Films that contain carbon: density of states near the Fermi level, work function and mean nearest-neighbour distance

The density of states near the Fermi level, work function and mean nearest-neighbour distance of 9 films that contain carbon were calculated with Quantum ESPRESSO at the PBEsol level and are collected in the table.

```
crystal,crystal structure,film,DOS within 0.2 eV of the Fermi level (states/eV per atom),work function (eV),mean nearest-neighbour distance (Å)
Zr2HfCN2(10-10),P-3m1,8.4 Å,0.341,3.657,2.137
Hf2Ta3C5(001),–,"11 Å, Hf at the surface",0.313,3.195,2.197
W2C(001),Pbcn,10.4 Å,0.640,4.027,2.080
Sr2AuC(001),–,"10 Å, Au at the surface",0.968,2.941,2.653
NbC(110),zinc blende,5.1 Å,0.568,3.984,2.025
Hf2CN(110),P4/mmm,4.6 Å,0.324,2.748,2.193
WSiC2(11-20),R3m,7.7 Å,0.404,4.701,1.887
Ti2VCN2(010),Immm,4.2 Å,0.488,3.085,2.001
LaRh2B2C(100),I4/mmm,5.8 Å,0.404,4.016,1.910
```

Crystals with a larger mean nearest-neighbour distance tend to have a smaller work function. The tendency does not hold for Zr2HfCN2(10-10) against Ti2VCN2(010): the mean nearest-neighbour distance is larger for Zr2HfCN2(10-10) (2.137 Å against 2.001 Å), whereas its work function is larger (3.657 eV against 3.085 eV). The largest mean nearest-neighbour distance belongs to Sr2AuC(001) (2.653 Å), the smallest mean nearest-neighbour distance to WSiC2(11-20) (1.887 Å).